A table of volume per atom and formation energy for crystals of space group P-31m

Using r2SCAN+rVV10 in the unnamed code, we calculated the volume per atom and formation energy of 15 crystals of space group P-31m, and the results are listed below. Unlike the other columns, the mean atomic mass comes straight from the formula rather than from the calculations.

```
crystal   volume per atom (Å³)  formation energy (eV/atom)  mean atomic mass (u)
Ni2Rh7                  13.070                       0.046                    93
Mn2N                     9.877                      −0.436                    41
SrBi2O6                 15.782                      −1.548                    67
Cr2N                     9.417                      −0.308                    39
AlSnTe3                 32.276                      −0.280                   106
Ni2Ir7                  13.408                       0.057                   163
AlGeTe3                 29.859                      −0.295                    96
Mo2N                    12.115                      −0.363                    69
SrTa2O6                 14.210                      −3.291                    61
Ni2Cu7                  11.019                       0.018                    62
W2N                     12.181                      −0.094                   127
AlPbTe3                 31.528                      −0.187                   123
ZrGe2O6                 10.392                      −2.515                    37
AlSiTe3                 29.164                      −0.326                    88
HfTi2Se6                23.143                      −1.375                    83
```

A higher mean atomic mass mostly comes with a higher formation energy in this table, though not in every case. Exceptions exist. For SrBi2O6, the mean atomic mass is 67 u and the formation energy −1.548 eV/atom, for Cr2N they are 39 u and −0.308 eV/atom, so the mean atomic mass of SrBi2O6 is higher while its formation energy is lower.

Splitting the table, the 3 entries that contain oxygen come out at a mean formation energy of −2.451 eV/atom, compared with −0.295 eV/atom for the remainder. The series AlSiTe3 −0.326 eV/atom, AlGeTe3 −0.295 eV/atom, AlSnTe3 −0.280 eV/atom, AlPbTe3 −0.187 eV/atom swaps a single element for the next one down the same group, and the formation energy goes up each time.